Crystals that contain zirconium: volume per atom and minimum direct gap

The table lists the volume per atom and minimum direct gap of 7 crystals that contain zirconium, calculated with PBE+D3(BJ)-ATM in the unnamed code.

| crystal | structure | volume per atom (Å³) | minimum direct gap (eV) |
|---|---|---|---|
| Ba2ZrHfO6 | P4/mmm | 14.77 | 3.5 |
| ZrHfO4 | P4/mmm | 10.95 | 3.4 |
| ZrSiO4 | P2_1/c | 10.15 | 2.8 |
| ZrSnO3 | R3m | 14.73 | 2.8 |
| Ba2ZrSnO6 | P4/mmm | 14.60 | 2.5 |
| ZrTiO4 | P4/mmm | 10.15 | 1.5 |
| ZrPtS4 | P2/m | 19.98 | 0.8 |

There is no clear relation between volume per atom and minimum direct gap in this table.